Table of maximum atomic spin moment, defect formation energy and outward shift of the neighbours for point defects in crystals that contain zinc

Calculations with PBE, carried out in the unnamed code, yielded the maximum atomic spin moment, defect formation energy and outward shift of the neighbours of the 10 point defects in crystals that contain zinc shown in the table.

| crystal | crystal structure | defect | max. spin moment of an atom (μB) | defect formation energy (eV) | mean outward shift of neighbours (Å) |
|---|---|---|---|---|---|
| ZnCdO2 | Pmm2 | Cd vacancy, +1% biaxial strain in the (100) plane, cell of 31 atoms | 0.259 | 4.395 | 0.149 |
| MgZn4CdO6 | Cm | Zn vacancy (site 3 of 4), cell of 35 atoms | 0.268 | 5.388 | 0.255 |
| MgZn2O3 | Cmc2_1 | Zn vacancy (site 1 of 2), cell of 23 atoms | 0.370 | 5.640 | 0.200 |
| MnZnS2 | Cm | Zn-on-Mn antisite, cell of 32 atoms | 3.948 | -0.308 | -0.022 |
| MgZnO2 | Cm | Mg vacancy (site 3 of 4), cell of 31 atoms | 0.381 | 7.893 | 0.221 |
| Ba3Nb2ZnO9 | P-3m1 | Nb vacancy, cell of 29 atoms | 0.801 | 15.494 | 0.227 |
| ZnRh2O4 | spinel | Rh vacancy, cell of 55 atoms | 0.084 | 0.768 | 0.180 |
| MgZnW2O8 | P2 | O vacancy (site 3 of 4), cell of 23 atoms | 0.123 | 5.865 | 0.194 |
| Zn5Cd2O7 | R3m | Zn vacancy (site 3 of 5), cell of 41 atoms | 0.310 | 5.199 | 0.291 |
| TiVZn6 | P4/mmm | V-on-Zn antisite (next to 4 Ti and 8 Zn), cell of 32 atoms | 1.023 | 0.660 | -0.023 |

Among the crystals listed, the Zn-on-Mn antisite in MnZnS2 has the largest maximum atomic spin moment, at 3.948 μB, and the Rh vacancy in ZnRh2O4 the smallest, at 0.084 μB. No consistent connection is found here between maximum atomic spin moment and outward shift of the neighbours. Neutral defects are assumed throughout, and their energies are referred to the pure elements, with which atoms are exchanged.